Calculated values only: density, mean nearest-neighbour distance, density of states near the Fermi level and formation energy of 11 crystals of space group I4_1/amd, obtained with VASP 6.6.1 at the LDA level.

| crystal | density (g/cm³) | mean nearest-neighbour distance (Å) | DOS within 0.2 eV of the Fermi level (states/eV per atom) | formation energy (eV/atom) |
|---|---|---|---|---|
| ThSi2 | 8.061 | 2.6141 | 0.71 | -0.6584 |
| GaCuSe2 | 6.985 | 2.5722 | 0.40 | -0.2678 |
| CaSi2 | 2.744 | 2.5279 | 0.25 | -0.4619 |
| Ta2N | 16.271 | 2.1351 | 0.39 | -1.1131 |
| W2N | 17.911 | 2.0917 | 0.59 | -0.3781 |
| Mo2N | 9.803 | 2.0651 | 0.66 | -0.5800 |
| Ti2N | 5.036 | 2.0164 | 0.41 | -1.6232 |
| TaO2 | 10.307 | 1.9952 | 0.22 | -2.9898 |
| NbO2 | 6.063 | 1.9904 | 0.24 | -2.9608 |
| LiAgH2 | 5.669 | 1.9777 | 0.04 | -0.1901 |
| V2N | 6.286 | 1.9190 | 0.86 | -1.1559 |

Here the density of states near the Fermi level gives no useful hint about the density. The density of states near the Fermi level ranges from 0.04 states/eV per atom for LiAgH2 to 0.86 states/eV per atom for V2N. Averaged over the 5 crystals that contain nitrogen, the density of states near the Fermi level is 0.58 states/eV per atom, against 0.31 states/eV per atom for the rest.